**Density of states near the Fermi level and Fermi velocity of crystals of space group P6/mmm from calculation**

The table below collects the calculated density of states near the Fermi level and Fermi velocity of 12 crystals of space group P6/mmm, obtained with LDA (VWN) in FLEUR. All structures had first been relaxed with PBEsol. The mean atomic mass is given by the chemical formula alone and was not calculated.

\begin{tabular}{lrrr}
\hline
crystal & DOS within 0.2 eV of the Fermi level (states/eV per atom) & mean Fermi velocity (×10⁵ m/s) & mean atomic mass (u) \\
\hline
Mo & 1.300 & 4.24 & 95.95 \\
Ti & 0.983 & 2.32 & 47.87 \\
CrB2 & 0.876 & 2.78 & 24.54 \\
LaCu2 & 0.611 & 5.43 & 88.67 \\
MgCu2 & 0.336 & 10.35 & 50.47 \\
YB2 & 0.327 & 6.04 & 36.84 \\
TaB2 & 0.319 & 8.98 & 67.52 \\
ScB2 & 0.310 & 5.98 & 22.19 \\
LuB2 & 0.291 & 6.82 & 65.53 \\
LiCu2 & 0.278 & 9.90 & 44.68 \\
NaCu2 & 0.271 & 10.08 & 50.03 \\
MgB2 & 0.234 & 8.39 & 15.31 \\
\hline
\end{tabular}

With 1.300 states/eV per atom, Mo has the highest density of states near the Fermi level in the table, and MgB2 has the lowest, at 0.234 states/eV per atom. Crystals with a higher density of states near the Fermi level mostly have a lower Fermi velocity. An exception appears with MgCu2 and LuB2. Although MgCu2 has the higher density of states near the Fermi level (0.336 states/eV per atom against 0.291 states/eV per atom), its Fermi velocity of 10.35 ×10⁵ m/s is higher than the 6.82 ×10⁵ m/s of LuB2. Another counterexample involves LiCu2 and MgB2. The density of states near the Fermi level of LiCu2 is higher, at 0.278 states/eV per atom against 0.234 states/eV per atom for MgB2, whereas its Fermi velocity, 9.90 ×10⁵ m/s, is higher than that of MgB2, 8.39 ×10⁵ m/s.